The calculated volume per atom, formation energy, lattice parameter c and density of a set of crystals of the NiAs type that contain antimony

The table brings together 11 crystals of the NiAs type that contain antimony and their volume per atom, formation energy, lattice parameter c and density, every figure the result of a calculation with PET-OMat-S, run in UPET.

```
crystal  volume per atom (Å³)  formation energy (eV/atom)   c (Å)  density (g/cm³)
PtSb                     21.4                     -0.4159  5.5877            12.32
PdSb                     21.1                     -0.4175  5.7150             8.99
CoSb                     16.9                     -0.1426  5.2098             8.85
NiSb                     17.5                     -0.2606  5.1574             8.57
FeSb                     17.5                      0.0306  5.0018             8.44
BiSb                     33.0                      0.1078  7.8021             8.32
CrSb                     20.5                      0.1067  5.9323             7.03
InSb                     29.6                      0.0509  7.4103             6.63
GaSb                     24.5                      0.0670  7.1927             6.50
SbSe                     25.9                      0.0036  8.1668             6.44
NaSb                     29.4                      0.1501  5.6270             4.08
```

For volume per atom, BiSb sits at the upper end of the table with 33.0 Å³ and CoSb at the lower end with 16.9 Å³. As a loose trend, the lattice parameter c is larger in those crystals whose volume per atom is larger. One pair that breaks the pattern is PtSb and CrSb. Although PtSb has a larger volume per atom (21.4 Å³, compared with 20.5 Å³ for CrSb), its lattice parameter c is smaller (5.5877 Å, compared with 5.9323 Å). A further exception comes from InSb and SbSe. The volume per atom of InSb is larger, 29.6 Å³ compared with 25.9 Å³, but its lattice parameter c of 7.4103 Å is smaller than the 8.1668 Å found for SbSe. Where only one element changes, going down a group of the periodic table, the volume per atom climbs each time (NiSb 17.5 Å³, PdSb 21.1 Å³, PtSb 21.4 Å³). Although InSb and NaSb barely differ in volume per atom (29.6 Å³ and 29.4 Å³), their lattice parameter c is clearly different (7.4103 Å and 5.6270 Å).